The table that follows gathers 8 crystals that contain zinc together with their densities of states near the Fermi level. The values are not measured but calculated, with PBE as implemented in GPAW. Before these calculations, I relaxed the structures with a different method, PBEsol. Unlike the other columns, the mean atomic mass requires no calculation of the kind described here, since it is fixed by the formula.

```
crystal     structure  mean atomic mass (u)  DOS within 0.2 eV of the Fermi level (states/eV per atom)
ZnSnSe2          R-3m                 85.51                                                        0.1
LiLaZn4Ge4       P4mm                 69.79                                                        0.2
ZnPbTe2          R-3m                131.94                                                        0.2
ZnHg3           Fm-3m                166.79                                                        0.3
ScZnPd           Cmcm                 72.25                                                        0.6
ZrZnNi4         F-43m                 65.23                                                        0.6
Mn6ZnSnC2      P4/mmm                 53.77                                                        0.8
VZnAs              C2                 63.75                                                        0.8
```

On the whole, crystals with a higher mean atomic mass have a lower density of states near the Fermi level, although there are exceptions. A counterexample: ZnHg3 (mean atomic mass 166.79 u, density of states near the Fermi level 0.3 states/eV per atom) and ZnSnSe2 (mean atomic mass 85.51 u, density of states near the Fermi level 0.1 states/eV per atom). The mean atomic mass of ZnHg3 is higher, yet its density of states near the Fermi level is higher.